# Crystals that contain cadmium: calculated density and density of states near the Fermi level

The table lists the density and density of states near the Fermi level of 9 crystals that contain cadmium, calculated with PBE+D3(BJ) in VASP 6.6.1.

```
crystal   structure  density (g/cm³)  DOS within 0.2 eV of the Fermi level (states/eV per atom)
CdHgSbF       P-6m2            7.020                                                      0.191
CdSn3O4        Amm2            6.428                                                      0.057
CdHgAsCl       P3m1            5.852                                                      0.158
Zn3CdO4        P4mm            6.350                                                      0.070
CdAg2Pb       F-43m           10.493                                                      0.345
CdPtSb3        I4mm            9.794                                                      0.506
Na2CdPb       F-43m            6.195                                                      0.183
Cd2Au        I4/mcm           11.276                                                      0.349
CdSnSbI        Pmmn            6.635                                                      0.364
```

The density of states near the Fermi level ranges from 0.057 states/eV per atom for CdSn3O4 to 0.506 states/eV per atom for CdPtSb3. Crystals with a higher density of states near the Fermi level tend to have a higher density.

Comparing CdHgAsCl with CdSn3O4 gives a counterexample. The density of states near the Fermi level of CdHgAsCl (0.158 states/eV per atom) exceeds that of CdSn3O4 (0.057 states/eV per atom), while the density of CdHgAsCl (5.852 g/cm³) is lower than that of CdSn3O4 (6.428 g/cm³). For the 3 crystals that contain antimony, the density of states near the Fermi level averages 0.354 states/eV per atom. The other crystals average 0.194 states/eV per atom.